# Results for films with (100) faces: mean nearest-neighbour distance and net spin moment per atom

Listed below are the mean nearest-neighbour distance and net spin moment per atom of 12 films with (100) faces. The numbers come from calculations with PBEsol as the method and Quantum ESPRESSO as the code.

```
crystal	crystal structure	film	mean nearest-neighbour distance (Å)	net moment per atom (μB)
MoO2(100)	rutile	4.6 Å	1.89	0.382
VPd3(100)	I4/mmm	5.7 Å	2.64	0.401
AlFeF5(100)	Immm	5.4 Å	1.81	0.571
Ni3PdPt(100)	–	7 Å, Pt at the surface	2.49	0.591
YCrO3(100)	Pnma	5.5 Å	1.95	0.600
AlCoPt(100)	I4mm	4.1 Å	2.42	0.627
CrO2(100)	P4_2/mnm	6.6 Å	1.82	0.667
Cr2SeO3(100)	–	9 Å, Se at the surface	1.92	0.694
MnSeO3(100)	Pnma	6.0 Å	1.80	1.000
MnCoSi(100)	Pnma	11.2 Å	2.29	1.243
FeCo(100)	Cmmm	5.6 Å	2.34	2.339
MnFe3Co(100)	–	11 Å, Mn at the surface	2.41	2.509
```

For this set of crystals, knowing the mean nearest-neighbour distance says little about the net spin moment per atom.